### Work function and density of states near the Fermi level computed for a set of films with (10-11) faces that contain titanium

What follows are 11 films with (10-11) faces that contain titanium with their work function and density of states near the Fermi level. Every value comes from our own PBEsol calculations in the unnamed code.

```
crystal           crystal structure                     film  work function (eV)  DOS within 0.2 eV of the Fermi level (states/eV per atom)
Hf5Ti2B14(10-11)                  –  15 Å, Ti at the surface                4.72                                                       0.20
TiB2(10-11)                  P6/mmm                    8.1 Å                4.64                                                       0.25
Ti9Se2O7(10-11)                   –   7 Å, Se at the surface                4.48                                                       0.70
TiVB4(10-11)                      –   8 Å, Ti at the surface                4.46                                                       0.30
TiFeO3(10-11)                   R-3                    8.3 Å                4.46                                                       0.31
Ti9S2O7(10-11)                    –    7 Å, S at the surface                4.37                                                       0.70
Ti(10-11)                    P6/mmm                   11.4 Å                4.05                                                       1.42
Ti9N2O7(10-11)                    –    7 Å, N at the surface                3.78                                                       0.51
Ti3Sn(10-11)               P6_3/mmc                   10.3 Å                3.54                                                       1.35
TiO(10-11)                        –    7 Å, O at the surface                3.54                                                       0.55
Ti6NO(10-11)                  P-31c                    8.0 Å                3.27                                                       1.01
```

The density of states near the Fermi level and the work function mostly move in opposite directions here, with a few crystals out of step. Take Ti9Se2O7(10-11) (density of states near the Fermi level 0.70 states/eV per atom, work function 4.48 eV) and Ti9N2O7(10-11) (density of states near the Fermi level 0.51 states/eV per atom, work function 3.78 eV). The first has the higher density of states near the Fermi level, but its work function is larger, which goes against the trend.